### Results for crystals that contain caesium: minimum direct gap, volume per atom and density

The table lists the minimum direct gap, volume per atom and density of 19 crystals that contain caesium, calculated with PBE in the unnamed plane-wave code.

| crystal | minimum direct gap (eV) | volume per atom (Å³) | density (g/cm³) |
|---|---|---|---|
| Cs3La3Si2I4 (Cc) | 0.640 | 46.102 | 4.1 |
| CsScWMoO8 (P3m1) | 3.811 | 21.086 | 3.8 |
| CsTlIF2 (Imm2) | 2.070 | 33.529 | 5.0 |
| CsAgAuCl3 (Ama2) | 2.012 | 34.965 | 4.3 |
| CsKPtBr3Cl3 (R3m) | 1.667 | 33.273 | 4.0 |
| Cs4NbBiI12 (R-3m) | 0.386 | 50.001 | 4.3 |
| Cs2RbSn3I9 (P-3m1) | 0.464 | 49.441 | 4.1 |
| Cs2Pb2I3Cl3 (P-4m2) | 1.894 | 45.560 | 4.3 |
| CsTlClF2 (Imm2) | 2.798 | 27.591 | 4.9 |
| Cs2HfCl6 (Fm-3m) | 4.246 | 34.585 | 3.5 |
| Cs2Se (P6_3/mmc) | 1.868 | 43.630 | 4.4 |
| CsKPdBr4 (Pmmm) | 1.304 | 40.428 | 3.5 |
| Cs2RbCl3 (I4/mmm) | 4.796 | 42.217 | 3.0 |
| CsLiCrO4 (F-43m) | 2.933 | 19.894 | 3.1 |
| Cs2Cd2I3Cl3 (P-4m2) | 0.762 | 37.381 | 4.3 |
| Cs4TiGeCl12 (R-3m) | 2.281 | 33.068 | 3.0 |
| Cs2PtF6 (P-3m1) | 2.659 | 20.407 | 5.2 |
| Cs2Ge2I3Cl3 (P-4m2) | 0.782 | 37.678 | 4.0 |
| CsAuBr3 (I4/mmm) | 0.796 | 37.221 | 5.1 |

In most pairs, the crystal with the larger minimum direct gap has the smaller volume per atom. Compare Cs2RbCl3 with CsKPtBr3Cl3: the minimum direct gap is 4.796 eV against 1.667 eV, while the volume per atom is 42.217 Å³ against 33.273 Å³, so Cs2RbCl3 has the larger volume per atom despite the larger minimum direct gap. Of all entries, Cs2RbCl3 reaches the largest minimum direct gap (4.796 eV) and Cs4NbBiI12 the smallest (0.386 eV).